**Table of shear modulus, bulk modulus and elastic constant C11 for crystals of space group R32**

Here is what I got for 10 crystals of space group R32. The table lists their shear modulus, bulk modulus and elastic constant C11, all calculated with PBEsol in the unnamed plane-wave code.

```
crystal    shear modulus (GPa)  bulk modulus (GPa)  C11 (GPa)
Pd3Se2                      35              108.31      167.0
YTlO3                       41              136.69      220.5
Al5Mo                       91              125.46      223.2
CrBiO3                      41              152.62      244.7
Ti3Al2Mo3                   60              170.86      247.4
YInO3                       60              156.37      261.1
Nb3Al2W3                    99              214.88      341.6
W5Mo3                      127              300.31      460.2
TaNb2N3                    237              345.95      625.5
TaV2N3                     254              355.04      640.7
```

I see a tendency for a higher bulk modulus to come with a higher elastic constant C11, with a few entries that don't follow it. One case that doesn't fit is YTlO3 compared with Al5Mo. The bulk modulus of YTlO3 is 136.69 GPa and that of Al5Mo is 125.46 GPa, but the elastic constant C11 of YTlO3 (220.5 GPa) is lower than the 223.2 GPa of Al5Mo. I get the highest elastic constant C11 for TaV2N3, 640.7 GPa, and the lowest elastic constant C11 for Pd3Se2, 167.0 GPa.